**Results for crystals of two elements: band gaps**

The table lists the band gaps of 9 crystals of two elements, calculated with PBE in Quantum ESPRESSO. All structures used here had first been relaxed with PBEsol. Unlike the other columns, the mean atomic mass is taken from the formula, not from the calculations.

| crystal | band gap (eV) | mean atomic mass (u) |
|---|---|---|
| CO2 (P4_12_12) | 6.645 | 14.7 |
| SiC (zinc blende) | 1.363 | 20.0 |
| PtP2 (Pa-3) | 1.192 | 85.7 |
| SiGe (Pm) | 0.527 | 50.4 |
| Si3Ge5 (P3m1) | 0.441 | 55.9 |
| NiBi (rock salt) | 0.000 | 133.8 |
| ZrHf (R-3m) | 0.000 | 134.9 |
| SrSi (Cmcm) | 0.000 | 57.9 |
| Ni3Pt (R-3m) | 0.000 | 92.8 |

On the whole, a higher mean atomic mass goes with a smaller band gap. The tendency does not hold for PtP2 and Si3Ge5. Although PtP2 has a higher mean atomic mass (85.7 u, compared with 55.9 u), its band gap is larger: 1.192 eV against 0.441 eV.